# Results of a calculation of mean nearest-neighbour distance and formation energy for crystals that contain germanium

The table below lists the mean nearest-neighbour distance and formation energy of 14 crystals that contain germanium, all of which were calculated with PET-MAD-S 1.6 in UPET 0.3.1. These results say nothing about whether all of the crystals can be made, and some of them have so far existed only on paper.

| crystal | structure | mean nearest-neighbour distance (Å) | formation energy (eV/atom) |
|---|---|---|---|
| Si2GeSnC2 | I-4m2 | 2.07 | 0.41 |
| Si2GeC | Pm | 2.00 | 0.27 |
| Zr2Si3Ge3C2 | R3m | 2.18 | 0.17 |
| GeBi2Te2Se2 | R3m | 2.90 | 0.00 |
| GeSn2Te2Se | P3m1 | 2.91 | -0.23 |
| MoSiGe | Cmmm | 2.61 | -0.25 |
| GaGeSbS4 | I-4m2 | 2.49 | -0.25 |
| TiWGeC | R3m | 2.27 | -0.43 |
| HfSiGe | Fdd2 | 2.67 | -0.44 |
| Ba4Mg2In2Si3Ge | Fmm2 | 2.96 | -0.49 |
| Ge2SiN4 | I-42d | 1.77 | -0.49 |
| MgGa2GeN4 | Pmm2 | 1.88 | -0.64 |
| HfGeN2 | C2/m | 2.01 | -0.91 |
| Li4Ge2Se5S | P1 | 2.38 | -0.92 |

No evident connection between the formation energy and the mean nearest-neighbour distance can be read from the table.